The following table gives the work function and density of states near the Fermi level for 7 films that contain scandium. Every entry is the result of an HSE06 calculation performed with the unnamed code. The geometries come from an earlier relaxation with r2SCAN.

```
crystal        crystal structure    film  work function (eV)  DOS within 0.2 eV of the Fermi level (states/eV per atom)
Sc5GeTe4(100)               I4/m  13.7 Å               3.083                                                       0.52
Sc3AlCu2(101)             P4/mmm  12.3 Å               3.559                                                       0.47
YScSb(100)                P4/nmm   8.6 Å               3.522                                                       0.83
Sc5NiAg4(110)             P4/mmm   4.6 Å               3.385                                                       0.76
MgSc2N(10-10)           P6_3/mmc   8.3 Å               3.047                                                       0.66
ScTe(11-20)            NiAs type  14.1 Å               3.256                                                       0.51
Sc6As2S(110)                C2/m  10.6 Å               3.410                                                       0.76
```

The density of states near the Fermi level ranges from 0.47 states/eV per atom for Sc3AlCu2(101) to 0.83 states/eV per atom for YScSb(100). For these crystals, density of states near the Fermi level and work function seem to vary independently of one another.